Density, formation energy and mean nearest-neighbour distance of crystals of space group I4_1md that contain oxygen

The table below lists the density, formation energy and mean nearest-neighbour distance of 11 crystals of space group I4_1md that contain oxygen, calculated with MACE-MPA-0 in MACE. Keep in mind that the mean atomic mass is taken from the formula and is not an output of the calculations.

```
crystal	mean atomic mass (u)	density (g/cm³)	formation energy (eV/atom)	mean nearest-neighbour distance (Å)
NaBiSO	70.0	6.0	-1.00	2.47
ZrSnO4	45.7	5.8	-2.60	2.10
IrSnO4	62.5	8.7	-1.30	2.03
TaRhO4	58.0	8.3	-2.10	1.99
ZrTiO4	33.8	4.7	-3.30	1.99
IrRuO4	59.5	9.0	-1.06	1.98
GeSnO4	42.6	6.3	-1.76	1.93
TaAlO4	45.3	7.1	-3.07	1.92
SnSiO4	35.1	5.7	-2.18	1.82
HfSiO4	45.1	7.3	-3.09	1.82
SiGeO4	27.5	5.1	-2.27	1.80
```

- Crystals with a higher mean atomic mass tend to have a larger mean nearest-neighbour distance as well, though not without exceptions.
- The rule does not hold for every pair. Although TaAlO4 has the higher mean atomic mass (45.3 u, compared with 33.8 u for ZrTiO4), its mean nearest-neighbour distance of 1.92 Å is smaller than the 1.99 Å of ZrTiO4.
- The mean nearest-neighbour distance ranges from 1.80 Å for SiGeO4 to 2.47 Å for NaBiSO.